## Band gaps across crystals that contain indium

For 8 crystals that contain indium I calculated the band gaps with LDA, using FLEUR, and collected the results below. Before these calculations, the structures had been relaxed with PBEsol. The mean atomic mass is simply taken from each formula and isn't part of the calculated results.

| crystal | structure | band gap (eV) | mean atomic mass (u) |
|---|---|---|---|
| AlIn2Sb2P | P3m1 | 0.000 | 88.52 |
| YAlInN3 | C2/m | 1.617 | 45.45 |
| Al2In2AsP3 | Fmm2 | 1.244 | 56.43 |
| Al2InP3 | P3m1 | 1.166 | 43.62 |
| Ga2InN3 | P3m1 | 0.484 | 49.38 |
| InAu3 | Pmmn | 0.000 | 176.43 |
| YAl2InN4 | P2/m | 1.295 | 39.21 |
| Sc2GaInN4 | Pmm2 | 1.520 | 41.31 |

Mean atomic mass and band gap tend to move in opposite directions here. The crystals with a higher mean atomic mass mostly show a smaller band gap. This does not hold for YAlInN3 and YAl2InN4, though: the mean atomic mass of YAlInN3 is higher (45.45 u compared with 39.21 u), yet its band gap is larger than that of YAl2InN4 (1.617 eV compared with 1.295 eV). 4 of the crystals contain nitrogen. Their band gap averages 1.229 eV, while the others come to 0.603 eV.